## Computed values for crystals of space group I4/mmm: density of states near the Fermi level and Fermi velocity

For 10 crystals of space group I4/mmm I ran PBEsol calculations in GPAW. The table shows the resulting density of states near the Fermi level and Fermi velocity. I didn't compute the mean atomic mass. It is simply worked out from the formula.

| crystal | mean atomic mass (u) | DOS within 0.2 eV of the Fermi level (states/eV per atom) | mean Fermi velocity (×10⁵ m/s) |
|---|---|---|---|
| TaPd3 | 125.05 | 0.36 | 5.3 |
| IrRe3 | 187.71 | 0.74 | 5.7 |
| FeCo2Pd | 70.03 | 0.96 | 3.2 |
| LiCu3 | 49.39 | 0.30 | 8.9 |
| CaSi2 | 32.08 | 0.40 | 6.8 |
| NbPd3 | 103.04 | 0.46 | 4.6 |
| InHg3 | 179.15 | 0.32 | 12.5 |
| VPd3 | 92.55 | 0.84 | 2.9 |
| AlCo2Ni | 50.89 | 1.14 | 2.3 |
| Na3Hg | 67.39 | 0.42 | 8.0 |

Crystals with a higher density of states near the Fermi level mostly have a lower Fermi velocity, though not in every case. One case that doesn't fit is Na3Hg compared with TaPd3. The density of states near the Fermi level of Na3Hg is 0.42 states/eV per atom and that of TaPd3 is 0.36 states/eV per atom, but the Fermi velocity of Na3Hg (8.0 ×10⁵ m/s) is higher than the 5.3 ×10⁵ m/s of TaPd3. The mean Fermi velocity is 4.0 ×10⁵ m/s among the 4 crystals that contain palladium, against 7.4 ×10⁵ m/s among those that don't.